Comparison of crystals that contain vanadium by volume per atom and Fermi velocity

Below are the volume per atom and Fermi velocity of 6 crystals that contain vanadium, obtained from LDA calculations in CP2K.

```
crystal	structure	volume per atom (Å³)	mean Fermi velocity (×10⁵ m/s)
VAlGe2	R3m	17.434	2.39
VAs	NiAs type	14.304	2.22
TiVSiGe	Pm	13.783	3.43
VP	NiAs type	12.664	2.52
VMoH	Cm	10.025	5.52
VN	NiAs type	8.247	2.80
```

- The lowest Fermi velocity, 2.22 ×10⁵ m/s, belongs to VAs, and the highest, 5.52 ×10⁵ m/s, to VMoH.
- Crystals with a higher Fermi velocity tend to have a smaller volume per atom.
- Compared with VAs, VAlGe2 has a higher Fermi velocity (2.39 ×10⁵ m/s against 2.22 ×10⁵ m/s) but a larger volume per atom (17.434 Å³ against 14.304 Å³), contrary to the trend.
- Moving down the group gives a steady decline in Fermi velocity: VN 2.80 ×10⁵ m/s, VP 2.52 ×10⁵ m/s, VAs 2.22 ×10⁵ m/s.